### Maximum gap near the Fermi level, change in volume per atom and distance to the site's neighbours calculated for point defects in crystals that contain gallium

For 12 point defects in crystals that contain gallium we have calculated the maximum gap near the Fermi level, change in volume per atom and distance to the site's neighbours with PBEsol, using the unnamed code, and the results are collected in the following table.

```
crystal	crystal structure	defect	max. gap near the Fermi level (eV)	change in volume (%)	mean distance to neighbours (Å)
Al3Ga2Sb5	C2	Sn-doped, cell of 30 atoms	0.638	2.7	2.840
Ga3In4AsP6	Cm	Sn-doped, cell of 28 atoms	0.390	2.5	2.659
GaAgSe2	I-42d	Cd-doped, cell of 40 atoms	0.221	0.9	2.603
GaP	wurtzite	4.17% Se	0.613	1.0	2.556
AlGaInP3	C222_1	Cd-doped, cell of 24 atoms	1.356	1.5	2.507
GaN	wurtzite	12.5% Cl	0.754	10.6	2.469
AgGaS2	I-42d	6.25% In	0.875	0.8	2.459
Al3GaO6	Cm	Pb-doped, cell of 30 atoms	1.912	6.1	2.293
YGaO3	P6_3cm	S-doped, cell of 30 atoms	2.539	4.3	2.200
MgGaInO4	R3m	Sn-doped, cell of 28 atoms	1.784	1.0	2.141
TaGa2SbO8	Cmmm	Sn-doped, cell of 48 atoms	1.532	1.8	2.056
Sc3Ga2InN6	Cm	Si-doped, cell of 24 atoms	1.318	-1.9	2.015
```

Crystals with a larger maximum gap near the Fermi level tend to have a smaller distance to the site's neighbours, though the rule is not without exceptions. The tendency does not hold for Pb-doped Al3GaO6 and Si-doped Sc3Ga2InN6. Here the crystal with the larger maximum gap near the Fermi level, Pb-doped Al3GaO6 (1.912 eV against 1.318 eV), has the larger distance to the site's neighbours: 2.293 Å against 2.015 Å. The same kind of exception appears when Sn-doped Al3Ga2Sb5 is set beside Cd-doped GaAgSe2. Here Sn-doped Al3Ga2Sb5 has the larger maximum gap near the Fermi level (0.638 eV, compared with 0.221 eV), and yet its distance to the site's neighbours is larger (2.840 Å, compared with 2.603 Å).